**Table of maximum zone-centre phonon frequency without LO shift, shear modulus, effective electron mass and bulk modulus for crystals of space group Imm2**

The table below lists the maximum zone-centre phonon frequency without LO shift, shear modulus, effective electron mass and bulk modulus of 12 crystals of space group Imm2, all calculated with PBEsol in Quantum ESPRESSO 7.5.

```
crystal     max. phonon at Γ, no LO shift (cm⁻¹)  shear modulus (GPa)  electron mass (mₑ)  bulk modulus (GPa)
Zn2HgSe2S                                  276.3                   23                0.05                  64
MgCd4Se4S                                  327.1                   16                0.09                  53
Al3BiAs2                                   349.0                   33                0.06                  61
Al3SbAs2                                   350.9                   36                0.32                  65
AlGa2SbAs2                                 355.5                   37                0.04                  63
AlGa2As2P                                  415.3                   44                0.09                  76
Al2SeS2                                    436.5                   21                0.38                  33
Al3AsPN                                    508.7                   50                0.15                 102
TaNbN2                                     596.6                  260                0.45                 349
GaB2P3                                     742.3                  104                0.32                 133
GaB2N3                                     949.1                  228                0.41                 299
NaNO2                                     1337.5                   12                2.84                  27
```

Of all the crystals here, Zn2HgSe2S has the lowest maximum zone-centre phonon frequency without LO shift, 276.3 cm⁻¹, and NaNO2 the highest, 1337.5 cm⁻¹. Crystals with a larger effective electron mass mostly have a higher maximum zone-centre phonon frequency without LO shift as well, though not in every case. This does not hold for MgCd4Se4S and AlGa2SbAs2, though: the effective electron mass of MgCd4Se4S is larger (0.09 mₑ compared with 0.04 mₑ), yet its maximum zone-centre phonon frequency without LO shift is lower than that of AlGa2SbAs2 (327.1 cm⁻¹ compared with 355.5 cm⁻¹). Mean maximum zone-centre phonon frequency without LO shift: 848.0 cm⁻¹ for the 4 crystals that contain nitrogen, 406.6 cm⁻¹ for all others.